Calculated transverse speed of sound, volume per atom and formation energy of crystals of space group Pm-3m that contain oxygen

This table collects 14 crystals of space group Pm-3m that contain oxygen together with their transverse speed of sound, volume per atom and formation energy. The values come from calculations with PBEsol, run in Quantum ESPRESSO. Unlike the other columns, the mean atomic mass is not calculated from the crystal structure but from the formula alone.

<table>
<tr><th>crystal</th><th>transverse speed of sound (km/s)</th><th>volume per atom (Å³)</th><th>mean atomic mass (u)</th><th>formation energy (eV/atom)</th></tr>
<tr><td>Ba4SeO3</td><td>2.42</td><td>25.4</td><td>85</td><td>-2.162</td></tr>
<tr><td>Ba3CdO4</td><td>2.43</td><td>19.2</td><td>74</td><td>-2.082</td></tr>
<tr><td>Na3AgO</td><td>2.43</td><td>19.5</td><td>39</td><td>-0.617</td></tr>
<tr><td>Sc3InO</td><td>3.69</td><td>16.9</td><td>53</td><td>-1.594</td></tr>
<tr><td>Sr4SeO3</td><td>3.10</td><td>20.8</td><td>60</td><td>-2.309</td></tr>
<tr><td>K3IO</td><td>2.20</td><td>29.1</td><td>52</td><td>-1.335</td></tr>
<tr><td>Ca3PbO</td><td>3.03</td><td>22.1</td><td>69</td><td>-1.643</td></tr>
<tr><td>Ba4Se3O</td><td>2.21</td><td>32.5</td><td>100</td><td>-1.992</td></tr>
<tr><td>CaZn3O4</td><td>3.67</td><td>10.7</td><td>38</td><td>-1.708</td></tr>
<tr><td>Ca4SO3</td><td>4.52</td><td>16.1</td><td>30</td><td>-2.608</td></tr>
<tr><td>CaMg3O4</td><td>5.53</td><td>10.7</td><td>22</td><td>-2.727</td></tr>
<tr><td>NbO</td><td>4.69</td><td>12.3</td><td>54</td><td>-2.131</td></tr>
<tr><td>Sr4S3O</td><td>3.12</td><td>24.6</td><td>58</td><td>-2.211</td></tr>
<tr><td>Ba3MgO4</td><td>2.80</td><td>19.0</td><td>63</td><td>-2.278</td></tr>
</table>

- The transverse speed of sound and the volume per atom tend to move in opposite directions: where the transverse speed of sound is higher, the volume per atom is mostly smaller.
- Sr4S3O and Ba3CdO4 go against this. With 3.12 km/s, Sr4S3O has the higher transverse speed of sound (for Ba3CdO4 it is 2.43 km/s), but the volume per atom of Sr4S3O, 24.6 Å³, is larger than that of Ba3CdO4, 19.2 Å³.
- Of all the crystals in the table, CaMg3O4 has the highest transverse speed of sound, 5.53 km/s, and K3IO has the lowest, 2.20 km/s.
- We can split the table into two groups: 4 crystals that contain calcium, with a mean transverse speed of sound of 4.19 km/s, and the rest, with a mean of 2.91 km/s.